Computed lattice parameter a and bulk modulus across crystals with the zinc-blende structure

This table holds calculated lattice parameter a and bulk modulus for 16 crystals with the zinc-blende structure. The method was LDA, and the program was CP2K.

| crystal | a (Å) | bulk modulus (GPa) |
|---|---|---|
| CdTe | 6.4507 | 45.2 |
| BSb | 5.1875 | 109.4 |
| AlSb | 6.1004 | 56.5 |
| BAs | 4.7305 | 143.4 |
| TiC | 4.6405 | 188.4 |
| AlN | 4.3328 | 203.4 |
| CuSe | 5.3802 | 86.9 |
| ScN | 4.8030 | 159.0 |
| CdO | 5.0239 | 114.2 |
| SnC | 4.9581 | 145.1 |
| GaBi | 6.2552 | 46.2 |
| GeSn | 6.0188 | 55.7 |
| ZnSe | 5.5889 | 71.5 |
| HgSe | 6.0838 | 57.0 |
| MoC | 4.6220 | 271.0 |
| LaAs | 6.6876 | 48.2 |

The bulk modulus is highest for MoC and lowest for CdTe. The two values are 271.0 GPa and 45.2 GPa. A higher bulk modulus usually goes with a smaller lattice parameter a in this table. Compare AlSb and GeSn. AlSb has the higher bulk modulus, 56.5 GPa against 55.7 GPa. Its lattice parameter a, 6.1004 Å, is still larger than the 6.0188 Å of GeSn. Among the 3 crystals that contain carbon, the mean bulk modulus is 201.5 GPa. Among the others it is 92.0 GPa.